## Mean nearest-neighbour distance and surface energy of films with (100) faces

The table lists the mean nearest-neighbour distance and surface energy of 10 films with (100) faces, all calculated with PET-MAD-S 1.6 in UPET.

\begin{tabular}{lrrrr}
\hline
crystal & crystal structure & film & mean nearest-neighbour distance (Å) & surface energy (J/m²) \\
\hline
Cs2S3(100) & Cmc2\_1 & 7.8 Å & 2.62 & 0.197 \\
In(100) & I4/mmm & 10.1 Å & 3.21 & 0.398 \\
SiO2(100) & P4\_12\_12 & 7.5 Å & 1.61 & 0.621 \\
Ga3AsP2(100) & I-4m2 & 5.8 Å & 2.36 & 0.849 \\
GaAu(100) & Pnma & 6.2 Å & 2.57 & 0.879 \\
TiWO4(100) & Pmma & 3.9 Å & 1.83 & 0.931 \\
NbNi2Ge(100) & Pmmn & 8.0 Å & 2.42 & 2.207 \\
HfTiN(100) & Pmn2\_1 & 6.2 Å & 2.04 & 2.613 \\
RuB2(100) & Pmmn & 5.7 Å & 1.85 & 2.906 \\
NbW(100) & Cmmm & 9.6 Å & 2.70 & 3.306 \\
\hline
\end{tabular}

The surface energy does not follow the mean nearest-neighbour distance in any clear way here. Although the mean nearest-neighbour distance of TiWO4(100) (1.83 Å) is close to that of RuB2(100) (1.85 Å), their surface energies differ clearly: 0.931 J/m² against 2.906 J/m².